Maximum atomic spin moment, change in volume per atom and distance to the site's neighbours of nitrogen-doped crystals that contain oxygen

The table lists 13 nitrogen-doped crystals that contain oxygen with their maximum atomic spin moment, change in volume per atom and distance to the site's neighbours. All values were calculated with PBE in VASP.

```
crystal    crystal structure                     defect  max. spin moment of an atom (μB)  change in volume (%)  mean distance to neighbours (Å)
SiO2                    C2/c  N-doped, cell of 24 atoms                             0.566                   2.3                            1.698
SiGeO4                    C2  N-doped, cell of 36 atoms                             0.589                   0.5                            1.852
Zn2Ni3O8              P6_3mc  N-doped, cell of 26 atoms                             0.149                   0.2                            1.864
GaInO3              P6_3/mmc  N-doped, cell of 30 atoms                             0.565                   0.6                            1.957
ZnO                 wurtzite  N-doped, cell of 36 atoms                             0.268                  -0.1                            1.959
Al2O3                    R-3  N-doped, cell of 40 atoms                             0.498                   0.7                            1.986
MgZn3O4                 Pmm2  N-doped, cell of 32 atoms                             0.405                   0.3                            1.995
MgZn2O3                   Cm  N-doped, cell of 36 atoms                             0.413                   0.2                            2.004
GeSnO4                  Cmmm  N-doped, cell of 24 atoms                             0.551                   0.9                            2.033
GeSn3O8                 Immm  N-doped, cell of 24 atoms                             0.567                   0.8                            2.087
ZnIn4CdO8              F-43m  N-doped, cell of 28 atoms                             0.427                   0.3                            2.199
CeO2                fluorite  N-doped, cell of 24 atoms                             0.415                   0.5                            2.378
La2O3                  P-3m1  N-doped, cell of 30 atoms                             0.442                   0.6                            2.774
```

Of all crystals here, N-doped SiGeO4 has the largest maximum atomic spin moment. Its value is 0.589 μB. The smallest maximum atomic spin moment belongs to N-doped Zn2Ni3O8, with 0.149 μB. As a rule, the change in volume per atom is larger where the maximum atomic spin moment is larger. The rule does not always hold. Among the departures from this tendency is N-doped SiGeO4. Its maximum atomic spin moment of 0.589 μB exceeds the 0.551 μB of N-doped GeSnO4, whereas its change in volume per atom (0.5 %) is smaller than the 0.9 % found for N-doped GeSnO4. N-doped SiO2 and N-doped GeSn3O8 are close in maximum atomic spin moment, with 0.566 μB and 0.567 μB. In change in volume per atom they are far apart, at 2.3 % and 0.8 %.